Below are 9 crystals that contain vanadium with their formation energies. The values come from PBEsol calculations run in CP2K. Unlike the other columns, the mean atomic mass needs no calculation. The formula fixes it.

| crystal | mean atomic mass (u) | formation energy (eV/atom) |
|---|---|---|
| VW (I4_1/amd) | 117.39 | −0.0541 |
| HfTi2VSi8 (C222) | 45.82 | −0.6347 |
| VW (R-3m) | 117.39 | −0.0586 |
| Zr3V2MoSi3 (Amm2) | 61.75 | −0.6950 |
| NbVN2 (Imm2) | 42.97 | −1.3480 |
| VInO3 (Pnma) | 42.75 | −1.9209 |
| Ti2TaNbV4Si8 (Amm2) | 49.88 | −0.4399 |
| Zr2Ti2VN5 (R3m) | 39.92 | −1.7881 |
| VWO5 (Pmc2_1) | 44.97 | −2.2134 |

VW (I4_1/amd) has the highest formation energy in the table, −0.0541 eV/atom. The lowest formation energy belongs to VWO5, at −2.2134 eV/atom. There is a broad trend in the table. A higher mean atomic mass tends to go with a higher formation energy, though not in every case. Not every crystal fits. VWO5 has the higher mean atomic mass (44.97 u, against 39.92 u for Zr2Ti2VN5) but the lower formation energy (−2.2134 eV/atom, against −1.7881 eV/atom). HfTi2VSi8 and VWO5 have nearly the same mean atomic mass, 45.82 u and 44.97 u, but clearly different formation energies: −0.6347 eV/atom and −2.2134 eV/atom.

Whether all of these crystals can be made is not answered by such calculations. Some exist only on paper.